Crystals that contain palladium: calculated mean nearest-neighbour distance and formation energy

This table gives the mean nearest-neighbour distance and formation energy for 8 crystals that contain palladium. The values come from calculations with optB88-vdW, done in SIESTA. The mean atomic mass follows directly from the formula. No calculation is needed for it.

\begin{tabular}{lrrrr}
\hline
crystal & structure & mean nearest-neighbour distance (Å) & mean atomic mass (u) & formation energy (eV/atom) \\
\hline
TiPd3 & Cu3Au type & 2.7729 & 91.78 & -0.65 \\
Al4Ni3Pd & P4/mmm & 2.5410 & 48.80 & -0.70 \\
PdPtGe2 & P2\_1/c & 2.5374 & 111.69 & -0.39 \\
PdPtGe2 & Pmc2\_1 & 2.5347 & 111.69 & -0.39 \\
PdPtSe2 & R3m & 2.5032 & 114.86 & -0.17 \\
Pd4Si3Ge & P2\_1 & 2.4844 & 72.82 & -0.41 \\
CoNiPd2Si4 & P2\_1/m & 2.3904 & 55.35 & -0.33 \\
NiPdSi2 & Pmn2\_1 & 2.3708 & 55.32 & -0.38 \\
\hline
\end{tabular}

Of all crystals in the table, PdPtSe2 has the highest formation energy, at −0.17 eV/atom. The lowest formation energy belongs to Al4Ni3Pd, at −0.70 eV/atom. In most cases, a higher formation energy goes with a smaller mean nearest-neighbour distance. PdPtSe2 does not fit the pattern when set beside NiPdSi2. Its formation energy is higher (−0.17 eV/atom against −0.38 eV/atom). Its mean nearest-neighbour distance is larger (2.5032 Å against 2.3708 Å). Among the crystals, 3 contain platinum. Their mean formation energy is −0.32 eV/atom, against −0.49 eV/atom for the rest.